## Lattice parameter a, minimum direct gap, lattice parameter b and density for a set of crystals of space group Cmmm that contain oxygen

The table below gives calculated values of the lattice parameter a, minimum direct gap, lattice parameter b and density for 6 crystals of space group Cmmm that contain oxygen. All calculations used AM05 as implemented in VASP.

```json
[
  {"crystal": "ZrSiGe2O8", "a (Å)": 6.25, "minimum direct gap (eV)": 2.1, "b (Å)": 6.44, "density (g/cm³)": 5.47},
  {"crystal": "HfSiGe2O8", "a (Å)": 6.25, "minimum direct gap (eV)": 2.2, "b (Å)": 6.41, "density (g/cm³)": 6.75},
  {"crystal": "ScNbO4", "a (Å)": 6.68, "minimum direct gap (eV)": 2.0, "b (Å)": 6.89, "density (g/cm³)": 4.66},
  {"crystal": "SiGe2SnO8", "a (Å)": 6.26, "minimum direct gap (eV)": 1.7, "b (Å)": 6.37, "density (g/cm³)": 5.95},
  {"crystal": "HfSiO4", "a (Å)": 6.33, "minimum direct gap (eV)": 1.8, "b (Å)": 6.51, "density (g/cm³)": 7.41},
  {"crystal": "TiSiGe2O8", "a (Å)": 6.23, "minimum direct gap (eV)": 1.7, "b (Å)": 6.28, "density (g/cm³)": 5.16}
]
```

Crystals with a larger lattice parameter b tend to have a larger lattice parameter a as well. Exceptions do occur. ZrSiGe2O8 has a larger lattice parameter b than SiGe2SnO8 (6.44 Å against 6.37 Å), yet its lattice parameter a is smaller (6.25 Å against 6.26 Å).